The table below lists the maximum gap near the Fermi level and maximum atomic spin moment of 10 point defects in crystals that contain oxygen, calculated with PBE+D4 in CP2K. Before these calculations, the structures had been relaxed with PBEsol.

| crystal | crystal structure | defect | max. gap near the Fermi level (eV) | max. spin moment of an atom (μB) |
|---|---|---|---|---|
| Rb3As5O9 | P31m | Rb vacancy, cell of 33 atoms | 3.1 | 0.12 |
| Si2CO6 | C2 | 12.5% Sb | 3.6 | 0.42 |
| MgSiO3 | C2/m | 25% Sb | 1.3 | 0.89 |
| SiO2 | C222_1 | Al-doped, cell of 36 atoms | 6.0 | 0.18 |
| LiAlO2 | R-3m | H interstitial, cell of 29 atoms | 2.8 | 0.85 |
| AlGaIn2O6 | R3 | In vacancy (site 1 of 2), cell of 39 atoms | 2.1 | 0.54 |
| LiAsO3 | R-3 | N-doped, cell of 40 atoms | 1.7 | 0.89 |
| Al2O3 | C2/m | 5.56% N | 2.6 | 0.89 |
| Al3InO6 | R3 | Al vacancy (site 3 of 3), cell of 39 atoms | 3.6 | 0.40 |
| RbTlO | P4/nmm | N-doped, cell of 24 atoms | 0.6 | 0.80 |

Of all entries, Al-doped SiO2 has the largest maximum gap near the Fermi level (6.0 eV), while N-doped RbTlO has the smallest (0.6 eV). As a rule, the maximum gap near the Fermi level tends to be smaller where the maximum atomic spin moment is larger. Against the tendency, the maximum gap near the Fermi level of Al2O3 with 5.56% N is larger than that of N-doped RbTlO (2.6 eV against 0.6 eV), even though Al2O3 with 5.56% N has the larger maximum atomic spin moment (0.89 μB against 0.80 μB).